**Calculated ionisation energy and electron affinity of films with (11-20) faces**

Here are 19 films with (11-20) faces with their ionisation energy and electron affinity. Every value comes from an HSE06 calculation run in VASP 6.6.1. Before these calculations, the structures had been relaxed with PBE.

| crystal | crystal structure | film | ionisation energy (eV) | electron affinity (eV) |
|---|---|---|---|---|
| CsRbICl(11-20) | R3m | 10.2 Å | 5.9 | 1.409 |
| Al5AsP4(11-20) | R3m | 7.8 Å | 6.1 | 4.087 |
| Hg3TeSeS(11-20) | P3m1 | 6.7 Å | 5.8 | 4.407 |
| SrMgTeSe(11-20) | R3m | 6.5 Å | 4.8 | 2.269 |
| InSb(11-20) | wurtzite | 9.4 Å | 5.1 | 3.616 |
| CdHgSeS(11-20) | R3m | 6.5 Å | 6.2 | 4.187 |
| Rb2PdC2(11-20) | P-3m1 | 10.9 Å | 2.9 | 1.214 |
| Al3As2P(11-20) | P3m1 | 8.0 Å | 6.0 | 4.043 |
| Al4TeC2S(11-20) | – | 7 Å, S at the surface | 5.6 | 3.782 |
| Ca2TeSe(11-20) | R-3m | 4.4 Å | 5.4 | 2.294 |
| Al3AsP2(11-20) | P3m1 | 9.9 Å | 6.0 | 4.435 |
| Al4SbAsP2(11-20) | R3m | 4.1 Å | 6.1 | 3.480 |
| Sr4HN2F(11-20) | – | 8 Å, H at the surface | 2.8 | 1.364 |
| AlGa2SbP2(11-20) | P3m1 | 4.1 Å | 5.9 | 3.398 |
| NaBiTeSe(11-20) | R3m | 8.7 Å | 5.4 | 3.371 |
| ScGaN2(11-20) | P3m1 | 8.5 Å | 5.0 | 2.183 |
| YAlN2(11-20) | R3m | 6.8 Å | 4.2 | 1.867 |
| InCuTe2(11-20) | P3m1 | 8.8 Å | 5.1 | 4.154 |
| Al4C3(11-20) | R-3m | 8.4 Å | 5.2 | 3.547 |

No crystal in the table exceeds the electron affinity of Al3AsP2(11-20), at 4.435 eV, and none falls below that of Rb2PdC2(11-20), at 1.214 eV. Crystals with a higher ionisation energy tend to have a larger electron affinity as well, though not in every case. The trend does not hold for CsRbICl(11-20) and InSb(11-20). With 5.9 eV against 5.1 eV, CsRbICl(11-20) is the one whose ionisation energy is higher, but its electron affinity is smaller (1.409 eV against 3.616 eV).